The table lists the density, mean nearest-neighbour distance, minimum optical phonon frequency and maximum zone-centre phonon frequency without LO shift of 13 crystals that contain nickel, all calculated with PET-OMat-S in UPET 0.3.1.

| crystal | structure | density (g/cm³) | mean nearest-neighbour distance (Å) | min. optical phonon at Γ (cm⁻¹) | max. phonon at Γ, no LO shift (cm⁻¹) |
|---|---|---|---|---|---|
| ThAl8Ni4 | I4/mmm | 5.9 | 2.6071 | 84.9 | 368 |
| Zn5Ni4Pt | C2/m | 10.0 | 2.5132 | 70.8 | 238 |
| FeNiMo | P3m1 | 9.0 | 2.5460 | 76.5 | 267 |
| In2Ni2Bi | P3m1 | 9.3 | 2.6819 | 33.5 | 187 |
| Ni3Pt3As2 | P-4m2 | 13.5 | 2.6183 | -39.2 | 221 |
| Co2NiAuAs2 | P-62m | 10.3 | 2.4199 | -82.3 | 264 |
| Fe3Ni2 | R-3m | 8.3 | 2.4176 | 162.3 | 256 |
| GaInNi4Sn2 | Pmmm | 9.0 | 2.6100 | 41.5 | 210 |
| In2Ni4CuAg | Pm | 9.4 | 2.5903 | 56.1 | 231 |
| Nb2CoNi2Si4 | P3m1 | 5.9 | 2.3737 | 87.3 | 355 |
| TiCoNi2Si2 | Pmc2_1 | 6.3 | 2.3095 | 100.6 | 454 |
| Fe5Ni3Pt2 | R-3m | 11.1 | 2.4489 | -87.5 | 237 |
| La2GaNiSb4 | P-4m2 | 7.3 | 2.9912 | -36.5 | 172 |

Crystals with a higher density mostly have a lower minimum optical phonon frequency. The tendency fails for Zn5Ni4Pt against La2GaNiSb4: the density of Zn5Ni4Pt is higher (10.0 g/cm³ versus 7.3 g/cm³), and still its minimum optical phonon frequency is higher (70.8 cm⁻¹ versus -36.5 cm⁻¹).

We find a further counterexample in Fe3Ni2 and ThAl8Ni4. The density of Fe3Ni2 is higher (8.3 g/cm³ compared with 5.9 g/cm³), but the minimum optical phonon frequency of Fe3Ni2 is higher than that of ThAl8Ni4, at 162.3 cm⁻¹ against 84.9 cm⁻¹. The minimum optical phonon frequency is highest for Fe3Ni2 and lowest for Fe5Ni3Pt2: 162.3 cm⁻¹ against -87.5 cm⁻¹. Read the negative entries in the table as imaginary frequencies. Wherever one appears, the structure is unstable as given.